### Volume per atom, formation energy and density of crystals that contain iridium

With r2SCAN in VASP 6.6.1, the volume per atom, formation energy and density were calculated for 12 crystals that contain iridium. The table collects the results. The mean atomic mass is not a result of the calculations. It follows directly from the chemical formula.

| crystal | structure | volume per atom (Å³) | formation energy (eV/atom) | density (g/cm³) | mean atomic mass (u) |
|---|---|---|---|---|---|
| Sr2TiIrO6 | P4/mmm | 12.20 | -2.6587 | 7.0 | 51.1 |
| Al5Ni3CuIr | P4mm | 12.32 | -0.6790 | 7.6 | 56.7 |
| CoNi5Ir2Si8 | Pm | 12.52 | -0.5399 | 8.0 | 60.1 |
| Hf2NbIrO8 | Cmm2 | 11.93 | -2.9086 | 8.9 | 64.2 |
| IrWO4 | I4_1md | 11.19 | -1.4916 | 10.9 | 73.3 |
| Ir3WO8 | P2/m | 10.97 | -1.2208 | 11.2 | 74.0 |
| Ni3PdIr2Si3 | Amm2 | 12.29 | -0.5628 | 11.3 | 83.5 |
| Al2PtIr | P-3m1 | 13.93 | -1.0075 | 13.1 | 110.3 |
| Ir7Si2Ge2 | P3m1 | 15.19 | -0.1464 | 15.4 | 140.6 |
| NiIr | Cmmm | 12.93 | 0.2413 | 16.1 | 125.5 |
| CeIr3 | R-3m | 17.84 | -0.6685 | 16.7 | 179.2 |
| TiTaNb2Ir8 | R3m | 16.11 | -0.3132 | 16.8 | 162.7 |

At the top end of the volume per atom range stands CeIr3 with 17.84 Å³. The bottom end is Ir3WO8 with 10.97 Å³. A larger volume per atom usually goes with a higher mean atomic mass in this table, with some exceptions. One exception is Al5Ni3CuIr: its volume per atom is larger than that of Ir3WO8 (12.32 Å³ against 10.97 Å³), yet its mean atomic mass is lower, at 56.7 u against 74.0 u. With a volume per atom of 12.20 Å³ against 11.19 Å³ for IrWO4, Sr2TiIrO6 has the larger volume per atom of the two. Here too the tendency fails, since the mean atomic mass of Sr2TiIrO6 (51.1 u) is lower than that of IrWO4 (73.3 u). The 4 crystals that contain oxygen have a mean volume per atom of 11.57 Å³. For the others, the mean is 14.14 Å³.